# Crystals that contain bromine: band gaps

We calculated the band gaps of 9 crystals that contain bromine with LDA (VWN). The calculations used FLEUR MaX-R8.1. The table gives the results. Before these calculations, all structures had been relaxed with LDA. The mean atomic mass is not a calculated result. It follows from the formula.

```
crystal       structure  band gap (eV)  mean atomic mass (u)
RbBr          CsCl type            4.1                    83
NaYAsBr             R3m            1.9                    67
Cs2Pb2Br3Cl3         Cm            1.5                   103
MgSn2Br6          P-31m            1.5                    82
MgSn2I3Br3         P31m            1.4                    98
TiBr2O           P4/mmm            0.5                    56
Cs2Ge2Br3Cl3         Cm            0.3                    76
Cd2AsBr             R3m            0.0                    95
Cu2AsBr             R3m            0.0                    70
```

Here, knowing the mean atomic mass says little about the band gap. The mean atomic mass of RbBr (83 u) is close to that of MgSn2Br6 (82 u). The band gap, however, is 4.1 eV for RbBr and 1.5 eV for MgSn2Br6.